We consider 12 crystals that contain aluminium. Their density and volume per atom were computed in VASP at the PBE level and are listed below. The mean atomic mass depends only on the formula. It is therefore not an outcome of the calculations.

\begin{tabular}{lrrr}
\hline
crystal & mean atomic mass (u) & density (g/cm³) & volume per atom (Å³) \\
\hline
Al6O (Im-3) & 25.41 & 1.68 & 25.2 \\
Al4Cu (I4/mmm) & 34.29 & 3.71 & 15.3 \\
AlRu3 (P6/mmm) & 82.55 & 7.47 & 18.4 \\
LaAl4Cl3 (P6/mmm) & 44.15 & 1.89 & 38.9 \\
Al3B2N (P4/mmm) & 19.43 & 2.55 & 12.6 \\
AlH (Cmcm) & 13.99 & 2.30 & 10.1 \\
Al3O2 (R-3m) & 22.59 & 2.62 & 14.3 \\
AlAu3 (Im-3m) & 154.47 & 13.03 & 19.7 \\
Al5H (P4mm) & 22.65 & 2.20 & 17.1 \\
AlH6 (P4mm) & 4.72 & 0.59 & 13.3 \\
LuAl3N4 (P-43m) & 38.99 & 3.94 & 16.4 \\
Al4B3Sb (C2/m) & 32.76 & 3.96 & 13.7 \\
\hline
\end{tabular}

A trend is visible. Crystals with a larger volume per atom mostly show a higher mean atomic mass. Not every pair follows this. Al6O has a volume per atom of 25.2 Å³, and LuAl3N4 one of 16.4 Å³. The mean atomic mass of Al6O is lower, however, at 25.41 u compared with 38.99 u. Of all entries, LaAl4Cl3 has the largest volume per atom (38.9 Å³). At the other end stands AlH, with 10.1 Å³.